The minimum direct gaps in this table belong to 6 crystals of space group P31c and result from calculations with HSE06@PBE in GPAW. A separate PBEsol relaxation fixed the crystal structures before this step. The column with the mean atomic mass follows from the formula and does not depend on the calculations.

| crystal | mean atomic mass (u) | minimum direct gap (eV) |
|---|---|---|
| Sn3N4 | 59 | 1.5 |
| Ge3P4 | 49 | 0.6 |
| Ge3N4 | 39 | 3.7 |
| Si3P4 | 30 | 1.4 |
| KAlSiO4 | 23 | 6.3 |
| Si3N4 | 20 | 6.2 |

As the minimum direct gap rises, the mean atomic mass tends to fall. The tendency breaks for Sn3N4 and Ge3P4. With 1.5 eV against 0.6 eV, the minimum direct gap of Sn3N4 is larger, yet its mean atomic mass (59 u) is higher than that of Ge3P4 (49 u).